We calculated the density and lattice parameter a of 7 crystals of space group P4mm that contain platinum with r2SCAN, using the unnamed plane-wave code. The table shows the results. The column for mean atomic mass follows from the formula of each crystal and does not depend on the calculations. The results say nothing about whether each crystal can be made. Some of them have been described only on paper.

```
crystal,density (g/cm³),mean atomic mass (u),a (Å)
PdPtRu3Si5,9.5,74.51,2.94
LaYGa4Pt4,11.3,128.70,4.21
CuPtMo2,12.7,112.63,3.23
Pt2SiGe,13.3,122.72,3.49
Ti2Pt3Ir3B2,14.7,127.93,3.88
Zr2Pt3Ir3B2,15.2,136.60,3.94
Hf2Pt3Ir3B2,17.3,154.05,3.94
```

Crystals with a larger lattice parameter a mostly have a higher mean atomic mass as well. LaYGa4Pt4 and Hf2Pt3Ir3B2 break the pattern. The lattice parameter a is 4.21 Å for LaYGa4Pt4 and 3.94 Å for Hf2Pt3Ir3B2, yet the mean atomic mass of LaYGa4Pt4, 128.70 u, is lower than the 154.05 u of Hf2Pt3Ir3B2. The largest lattice parameter a belongs to LaYGa4Pt4, at 4.21 Å, while PdPtRu3Si5 has the smallest, at 2.94 Å.